We calculated effective hole mass, band gap and effective electron mass for 8 crystals that contain scandium. The method was optB88-vdW and the program was VASP 6.6.1. The results are collected in the table below. Before these calculations, each structure had been relaxed with PBEsol. One column needs no calculation at all. The mean atomic mass comes straight from the chemical formula.

\begin{tabular}{lrrrrr}
\hline
crystal & structure & mean atomic mass (u) & hole mass (mₑ) & band gap (eV) & electron mass (mₑ) \\
\hline
LuScSi2O7 & C2 & 35.28 & 2.65 & 4.8 & 2.20 \\
ScAlN2 & Pna2\_1 & 24.99 & 0.87 & 2.6 & 1.45 \\
ScH2F & P4/mmm & 16.49 & 0.67 & 2.2 & 0.99 \\
YScAl2O6 & P4/mmm & 28.38 & 0.71 & 1.8 & 0.72 \\
ScAgO2 & P6\_3/mmc & 46.21 & 1.47 & 2.3 & 0.60 \\
Sc2AlGaO6 & P-6m2 & 28.26 & 1.18 & 3.3 & 0.58 \\
ScInSi2O7 & C2 & 29.81 & 2.27 & 3.7 & 0.54 \\
Sc3Al2N5 & C2/m & 25.89 & 0.43 & 0.5 & 0.33 \\
\hline
\end{tabular}

Most crystals with a larger effective hole mass also have a larger band gap. This is a tendency, not a strict rule. Not every pair fits. Compare YScAl2O6 (effective hole mass 0.71 mₑ, band gap 1.8 eV) with ScH2F (effective hole mass 0.67 mₑ, band gap 2.2 eV). The effective hole mass is larger for YScAl2O6, and yet the band gap is smaller.